Computed values of elastic constant C13 and Young's modulus for crystals of space group P-62m

The following table holds calculated elastic constant C13 and Young's modulus for 8 crystals of space group P-62m. The calculations used PET-MAD-S 1.6 and were run in UPET 0.3.1.

| crystal | C13 (GPa) | Young's modulus (GPa) |
|---|---|---|
| YMgAg | 42.8 | 40.49 |
| TiRuC | 159.5 | 347.43 |
| Y3SiF5 | 8.5 | 65.09 |
| TaP | 108.9 | 137.36 |
| TaN | 116.0 | 434.09 |
| TaAs | 101.0 | 88.05 |
| NaSrSb | 16.1 | 54.26 |
| Ca3Ag3AsP2 | 43.4 | 104.14 |

- No crystal here exceeds TiRuC in elastic constant C13, and none falls below Y3SiF5.
- The elastic constant C13 and the Young's modulus mostly rise together: crystals with a higher elastic constant C13 usually show a higher Young's modulus.
- YMgAg and Y3SiF5 go against this tendency: YMgAg has the higher elastic constant C13 of the two (42.8 GPa against 8.5 GPa), yet its Young's modulus, 40.49 GPa, is lower than that of Y3SiF5, 65.09 GPa.